The table holds calculated bulk modulus and volume per atom for 8 crystals that contain carbon. The method was PBE, and the program was VASP 6.6.1.

```
crystal,bulk modulus (GPa),volume per atom (Å³)
Ca4TeCI2 (C2/m),26.6,30.1
NaC (Immm),29.5,18.1
Mg2Se3C2O3 (C2),30.5,20.6
Si7C (P-4m2),101.1,17.6
ZrSiC2 (P3m1),159.9,13.4
SiGe3C4 (Pm-3m),180.8,10.0
HfC (rock salt),240.8,12.5
HfNbC2 (P4/mmm),270.5,11.9
```

As a rule, the volume per atom is smaller in the crystals whose bulk modulus is higher. The rule is not strict. Not every pair follows the trend. Take Mg2Se3C2O3 and NaC, with a bulk modulus of 30.5 GPa and 29.5 GPa. The volume per atom values are 20.6 Å³ and 18.1 Å³. So the volume per atom of Mg2Se3C2O3 is larger, against the trend. Ca4TeCI2 has the largest volume per atom in the table, 30.1 Å³. The smallest volume per atom belongs to SiGe3C4, with 10.0 Å³.

Keep in mind that volumes from PBE are usually slightly larger than measured ones. The densities are therefore slightly too low.